# Volumes per atom for a set of crystals that contain boron

This section reports the volumes per atom of 17 crystals that contain boron. The values were computed at the PBEsol level using the unnamed code. The mean atomic mass requires no calculation of the crystal. It is fixed by the composition.

```
crystal     structure  mean atomic mass (u)  volume per atom (Å³)
HfB         rock salt                 94.65                 13.71
Ga2InB2Sb5        R3m                 88.47                 25.11
Ga3BAs3N           Cm                 57.34                 17.44
NdBC             I4mm                 55.69                 15.30
Al2InB3As6         Cm                 54.23                 18.80
AlIn4BN6         P3m1                 48.43                 13.06
LaNi2B2C       I4/mmm                 48.32                 11.38
B3SbAsP            Cm                 43.35                 14.10
GaBAsN           P3m1                 42.37                 12.67
LuAlB4           Cmmm                 40.87                  9.62
YB2            P6/mmm                 36.84                 11.83
WMoB8            Pmmm                 36.63                  8.42
GaBP2           P-3m1                 35.62                 14.16
MnCrB2           P2/c                 32.14                  8.00
VB               Cmcm                 30.88                  8.85
B4As2PN           R3m                 29.76                 11.19
ScBO3            R-3c                 20.75                  9.93
```

The volume per atom ranges from 8.00 Å³ for MnCrB2 to 25.11 Å³ for Ga2InB2Sb5. A larger volume per atom usually goes together with a higher mean atomic mass in this table. GaBP2 and LaNi2B2C run against this tendency. GaBP2 has the larger volume per atom (14.16 Å³ against 11.38 Å³), yet its mean atomic mass is lower (35.62 u against 48.32 u).